The longitudinal speed of sound, formation energy, Young's modulus and mean nearest-neighbour distance of 10 crystals of three elements in this table come from BEEF-vdW calculations in VASP.

```
crystal   structure  longitudinal speed of sound (km/s)  formation energy (eV/atom)  Young's modulus (GPa)  mean nearest-neighbour distance (Å)
Pb2SeS3        Fmm2                                 3.4                       −0.38                   50.8                                 2.49
Pt4Se3S       Pm-3m                                 3.7                        0.02                   85.1                                 2.64
Mg3ZnSi2      Pn-3m                                 6.4                       −0.06                   92.7                                 2.71
HfSiS4     I4_1/amd                                 5.7                       −1.04                  111.5                                 2.21
Sr2SiO4      I4/mmm                                 6.6                       −2.86                  189.5                                 2.05
RuSiO4         Cmmm                                 8.6                       −1.72                  326.3                                 1.83
Hf3CuN4       Pm-3m                                 6.0                       −1.22                  350.7                                 2.25
Zr2AlB6        R-3m                                 9.5                       −0.64                  434.7                                 2.01
Ta3VC4        Pm-3m                                 6.9                       −0.56                  506.6                                 2.21
TaV3C4        Pm-3m                                 8.5                       −0.47                  518.9                                 2.13
```

Where the longitudinal speed of sound is higher, the Young's modulus is usually higher too. Sr2SiO4 does not fit this trend. Its longitudinal speed of sound is higher than that of Hf3CuN4 (6.6 km/s against 6.0 km/s), yet its Young's modulus is lower (189.5 GPa against 350.7 GPa). The 3 crystals that contain sulfur have a mean Young's modulus of 82.5 GPa, the others one of 345.6 GPa. A similar longitudinal speed of sound need not mean a similar Young's modulus. RuSiO4 has 8.6 km/s and 326.3 GPa, TaV3C4 has 8.5 km/s and 518.9 GPa. TaV3C4 has the highest Young's modulus in the table, 518.9 GPa, and Pb2SeS3 the lowest, 50.8 GPa.